## Computed values for crystals with the antifluorite structure: elastic constant C11, maximum zone-centre phonon frequency without LO shift and longitudinal speed of sound

The elastic constant C11, maximum zone-centre phonon frequency without LO shift and longitudinal speed of sound of 10 crystals with the antifluorite structure are shown below. They were computed with the unnamed code at the PBEsol level.

```
crystal	C11 (GPa)	max. phonon at Γ, no LO shift (cm⁻¹)	longitudinal speed of sound (km/s)
Co2P	468.19	417.89	7.356
Al2Co	203.60	331.68	6.770
Al2Au	154.03	264.20	4.706
In2Pd	125.02	154.22	3.833
Mg2Ge	112.32	253.38	5.963
Zn2Si	105.71	249.70	4.638
Ga2Au	101.95	149.71	3.356
In2Au	95.54	119.85	3.141
Zn2Ge	85.08	167.39	3.780
In2Cd	50.02	119.64	2.663
```

Crystals with a higher maximum zone-centre phonon frequency without LO shift mostly have a higher longitudinal speed of sound as well. Compare Al2Au and Mg2Ge. The maximum zone-centre phonon frequency without LO shift is 264.20 cm⁻¹ for Al2Au and 253.38 cm⁻¹ for Mg2Ge. The longitudinal speed of sound is 4.706 km/s for Al2Au and 5.963 km/s for Mg2Ge. So Al2Au has the higher maximum zone-centre phonon frequency without LO shift but the lower longitudinal speed of sound.